**Point defects in crystals that contain oxygen: maximum gap near the Fermi level and change in volume per atom**

The table below lists the maximum gap near the Fermi level and change in volume per atom of 12 point defects in crystals that contain oxygen, all calculated with PBEsol in VASP.

```
crystal    crystal structure                                                                 defect  max. gap near the Fermi level (eV)  change in volume (%)
Cu2O                   Pn-3m                                             Mn-doped, cell of 24 atoms                                0.27                   0.9
HfTiO4               P-42_1m                                             Pd-doped, cell of 24 atoms                                0.77                  -1.8
LaCuTeO               P4/nmm                                             Sb-doped, cell of 32 atoms                                0.92                   0.1
MgZnO2                  Amm2  Cl-doped, −0.5% biaxial strain in the (10-10) plane, cell of 32 atoms                                1.07                   3.6
LaCrO3                  R-3c                                             Ba-doped, cell of 40 atoms                                1.26                   0.1
Ba2TiSnO6               Amm2                                                                8.33% F                                1.45                   4.5
ZrHf3O8                P-4m2                                                               16.7% Bi                                2.27                   3.0
TiO2                I4_1/amd                          10% Nb, −1% biaxial strain in the (001) plane                                2.38                   1.0
LuYTa2O8                  C2                                             Mo-doped, cell of 24 atoms                                2.46                  -0.2
YTaO4                   P2/c                                              N-doped, cell of 24 atoms                                2.80                   0.7
GeC3O8                    C2                                                                6.25% N                                3.57                   0.0
Zr3HfO8                I-42m                                             Ta-doped, cell of 24 atoms                                3.86                  -0.6
```

Of the crystals listed, Ta-doped Zr3HfO8 has the largest maximum gap near the Fermi level (3.86 eV) and Mn-doped Cu2O the smallest (0.27 eV). Sorting the crystals by maximum gap near the Fermi level does not bring any clear order to the change in volume per atom.